# Overview of the calculated net spin moments per atom of crystals that contain nickel

Listed below are the net spin moments per atom of 14 crystals that contain nickel, as calculated with PBEsol in SIESTA 5.4.2. Prior to these calculations, the structures were relaxed with r2SCAN. The mean atomic mass is not a result of the calculations but follows directly from the chemical formula.

| crystal | structure | net moment per atom (μB) | mean atomic mass (u) |
|---|---|---|---|
| ZnFe4NiO8 | R3m | 1.41 | 34.0 |
| FeNi3 | Cu3Au type | 1.20 | 58.0 |
| TiNiO3 | R-3 | 0.40 | 30.9 |
| SrNi3O4 | P4/mmm | 0.27 | 41.0 |
| KMgNiIO6 | P312 | 0.20 | 34.5 |
| Rb2ZnNiCl6 | P-3m1 | 0.20 | 50.8 |
| Ta2VCo6Ni3 | R3m | 0.17 | 78.5 |
| NiAuF6 | P3 | 0.17 | 46.2 |
| NiAuF6 | P-3 | 0.13 | 46.2 |
| NiAuF6 | R-3 | 0.13 | 46.2 |
| Y2NiO4 | I4/mmm | 0.12 | 42.9 |
| LiNiP2O7 | C2 | 0.11 | 21.8 |
| Ga2NiO4 | I4/mmm | 0.08 | 37.4 |
| NiCu9 | P-6m2 | 0.02 | 63.1 |

The largest net spin moment per atom in the table is found for ZnFe4NiO8 (1.41 μB), and the smallest net spin moment per atom for NiCu9 (0.02 μB). When the crystals are compared by mean atomic mass, no consistent pattern in the net spin moment per atom emerges. Nearly matching mean atomic masses (34.0 u and 34.5 u) are found for ZnFe4NiO8 and KMgNiIO6, yet their net spin moments per atom of 1.41 μB and 0.20 μB are clearly distinct.